# Calculated minimum direct gaps for crystals of space group Pmm2

The rows hold 19 crystals of space group Pmm2. Their minimum direct gaps are calculated values, obtained with HSE06 in VASP 6.6.1. All crystal structures had been relaxed with r2SCAN before these calculations. Mean atomic mass comes from the formula alone, not from the calculations.

```
crystal,mean atomic mass (u),minimum direct gap (eV)
CdPbSeS,107.7,2.007
CdHgSeS,106.0,0.853
AlIn7As8,89.4,0.669
Zn3CdSe4,78.1,2.105
Mg8Te7Se,72.9,3.004
GaInAsP,72.6,1.124
ZnBeTeSe,70.2,2.338
TiSnPb2O6,67.7,3.415
BaZr2PbO6,62.3,4.885
NaAlTeS,52.4,1.325
Sr2HfTiO6,49.8,4.213
Ba3ZrTi2O9,49.5,3.987
LiHf2AlO6,48.7,4.232
SrTi2PbO6,48.7,3.527
Al3InAsP3,45.5,2.234
BaSrTi2O6,41.7,3.583
Sr2ZrTiO6,41.0,4.428
ZrSiGe2O6,36.1,3.390
KScTi2O6,27.6,4.847
```

Crystals with a larger minimum direct gap tend to have a lower mean atomic mass. BaZr2PbO6 breaks the tendency. With 4.885 eV, its minimum direct gap is larger than the 3.390 eV of ZrSiGe2O6. Its mean atomic mass of 62.3 u is higher than the 36.1 u of ZrSiGe2O6. Split the table. The 10 crystals that contain oxygen average 4.051 eV in minimum direct gap, the remaining ones 1.740 eV.